We calculated the density and volume per atom of 12 crystals that contain silver with AM05, using VASP, and collected the results in the table below. The mean atomic mass is not a calculated result. It follows from the formula.

```
crystal      structure  density (g/cm³)  mean atomic mass (u)  volume per atom (Å³)
AgRu              R-3m           11.770                104.47                 14.74
MgAgSb    half-Heusler            6.215                 84.64                 22.62
CuAgCl2            R3m            4.607                 60.58                 21.83
In2Ni3Ag        P6/mmm            8.674                 85.60                 16.39
SrAg2Ge2        I4/mmm            7.135                 89.72                 20.88
ZnNiAg2         P4/mmm            9.966                 84.95                 14.16
CeAg2Ge2        I4/mmm            8.527                100.22                 19.52
Al3Ag           I4/mmm            4.786                 47.20                 16.38
AgInTe2          P-4m2            5.939                119.47                 33.40
InAgSe2           R-3m            7.256                 95.16                 21.78
TiAg3         P6_3/mmc            9.270                 92.87                 16.64
Y3Zn2Ag         P4/mmm            6.286                 84.22                 22.25
```

On the whole, the volume per atom drops as the density rises, though not in every case. InAgSe2 and Al3Ag run the other way. The density of InAgSe2, at 7.256 g/cm³, is higher than the 4.786 g/cm³ of Al3Ag, yet the volume per atom of InAgSe2 is larger, at 21.78 Å³ against 16.38 Å³. Heavier atoms make InAgSe2 the denser crystal, even though its volume per atom is larger than that of Al3Ag. On average they weigh 95.16 u, compared with 47.20 u for Al3Ag. AgRu has the highest density in the table, at 11.770 g/cm³. CuAgCl2 has the lowest density, at 4.607 g/cm³.